Below are 14 crystals that contain mercury. Their maximum zone-centre phonon frequency without LO shift and density come from PET-OMAD-S calculations run in UPET 0.3.1. Mean atomic masses are given for comparison. They follow from the formula and are not an output of the calculations.

| crystal | structure | max. phonon at Γ, no LO shift (cm⁻¹) | density (g/cm³) | mean atomic mass (u) |
|---|---|---|---|---|
| HgTe5 | Pmna | 141.5 | 7.49 | 139.8 |
| HgRhPb4 | I422 | 151.5 | 12.77 | 188.7 |
| Hg8Te7Se | Pmm2 | 153.0 | 7.89 | 161.1 |
| Hg3Te2Se | P3m1 | 158.4 | 7.92 | 156.0 |
| TiHgPd2 | Heusler | 169.8 | 11.99 | 115.3 |
| HgPt3 | Cu3Au type | 174.5 | 20.39 | 196.5 |
| Cd3HgTe2Se2 | Pm | 177.8 | 6.32 | 118.9 |
| Hg5Te3S2 | I4/mmm | 200.4 | 9.77 | 145.0 |
| Zn2Hg2As2BrCl | P3m1 | 253.9 | 6.32 | 99.6 |
| HgSnPb3S5 | I4mm | 259.7 | 7.51 | 110.1 |
| Mg7HgTe2Se6 | Amm2 | 298.5 | 4.06 | 68.7 |
| AlTlHgTe4 | I-4 | 313.3 | 6.77 | 134.6 |
| MgHgO2 | R-3m | 654.8 | 8.04 | 64.2 |
| Ca2HgC3N6 | C2/m | 2021.2 | 3.94 | 33.4 |

The maximum zone-centre phonon frequency without LO shift ranges from 141.5 cm⁻¹ for HgTe5 up to 2021.2 cm⁻¹ for Ca2HgC3N6. On the whole, the mean atomic mass falls as the maximum zone-centre phonon frequency without LO shift rises: where the maximum zone-centre phonon frequency without LO shift is higher, the mean atomic mass tends to be lower. This does not hold for HgPt3 against HgTe5. With 174.5 cm⁻¹ its maximum zone-centre phonon frequency without LO shift is higher than the 141.5 cm⁻¹ of HgTe5, but its mean atomic mass is higher: 196.5 u compared with 139.8 u. A further case is Hg5Te3S2 compared with TiHgPd2. Although Hg5Te3S2 has the higher maximum zone-centre phonon frequency without LO shift of the two, at 200.4 cm⁻¹ against 169.8 cm⁻¹, it shows the higher mean atomic mass, 145.0 u against 115.3 u. The maximum zone-centre phonon frequency without LO shift is almost equal for HgPt3 (174.5 cm⁻¹) and Cd3HgTe2Se2 (177.8 cm⁻¹), but the mean atomic mass is 196.5 u for the first and 118.9 u for the second. Some of these crystals exist only on paper. Calculations like these do not show which of them can be made.